Using Quantum ESPRESSO 7.5 with PBEsol, we computed density of states near the Fermi level and defect formation energy for 11 point defects in crystals that contain palladium. The values follow.

```
crystal    crystal structure                                                                 defect  DOS within 0.4 eV of the Fermi level (states/eV per atom)  defect formation energy (eV)
Pd2Si                  P-62m                                       H interstitial, cell of 28 atoms                                                      0.150                          0.56
PdSe               NiAs type                                    Pd-on-Se antisite, cell of 36 atoms                                                      0.562                          0.64
TiPd2WSi4             P4/mmm       Ti-on-Pd antisite (next to 2 Pd, 8 Si and 4 W), cell of 32 atoms                                                      0.589                          0.75
NiPdGe                P4/nmm                                    Ni-on-Pd antisite, cell of 24 atoms                                                      0.228                          0.77
MnPd               CsCl type                                           Mn vacancy, cell of 31 atoms                                                      0.556                          0.91
ZnPd6Pb               P4/mmm                             Pd vacancy (site 2 of 2), cell of 31 atoms                                                      0.789                          1.19
PdPt                  P4/mmm  Pd vacancy, −0.5% biaxial strain in the (001) plane, cell of 31 atoms                                                      1.457                          1.23
TiPdSi2               Pmn2_1                                    Pd-on-Ti antisite, cell of 32 atoms                                                      0.425                          1.28
PdPt3Si4                  Pm                                       H interstitial, cell of 33 atoms                                                      0.263                          1.35
Pd5PtSi3                Amm2                             Pd vacancy (site 3 of 3), cell of 26 atoms                                                      0.212                          1.46
Y3Pd4                    R-3                             Pd vacancy (site 1 of 3), cell of 27 atoms                                                      0.569                          1.58
```

Of all entries, the Pd vacancy in PdPt has the highest density of states near the Fermi level, at 1.457 states/eV per atom, and the H interstitial in Pd2Si the lowest, at 0.150 states/eV per atom. In this set, the density of states near the Fermi level does not follow the defect formation energy in any clear way. Crystals that contain silicon (5 in all) average 0.328 states/eV per atom in density of states near the Fermi level, against 0.694 states/eV per atom for the remaining ones.

Defect energies are for neutral defects, with atoms exchanged with the pure elements.